For 11 crystals of four elements, the table gives the minimum direct gap and mean nearest-neighbour distance that LDA calculations in SIESTA 5.4.2 yield.

\begin{tabular}{lrr}
\hline
crystal & minimum direct gap (eV) & mean nearest-neighbour distance (Å) \\
\hline
Mg2PbTe2Se (Imm2) & 1.65 & 2.74 \\
Cd4Pb2Te3Se3 (P3m1) & 0.49 & 2.71 \\
MgGeTeSe (P-6m2) & 0.72 & 2.64 \\
Li3Ag3BrCl5 (P3m1) & 1.52 & 2.60 \\
HfTiAs2Br2 (Pm) & 0.94 & 2.56 \\
Ga2In2TeSe3 (Cm) & 0.18 & 2.53 \\
YSc2In2N5 (R-3m) & 1.06 & 2.28 \\
Ba3SrTa2O9 (P-3m1) & 3.43 & 2.16 \\
Ba2TaBiO6 (C2/m) & 2.40 & 2.14 \\
LiZr2BiO6 (Pmm2) & 2.40 & 2.06 \\
BaSc2B2O7 (R32) & 4.22 & 1.61 \\
\hline
\end{tabular}

The mean nearest-neighbour distance ranges from 1.61 Å for BaSc2B2O7 to 2.74 Å for Mg2PbTe2Se. When we move to crystals whose mean nearest-neighbour distance is larger, the minimum direct gap mostly becomes smaller. The tendency does not hold for Mg2PbTe2Se and Ga2In2TeSe3. Although Mg2PbTe2Se has a larger mean nearest-neighbour distance (2.74 Å against 2.53 Å), its minimum direct gap is larger than that of Ga2In2TeSe3 (1.65 eV against 0.18 eV).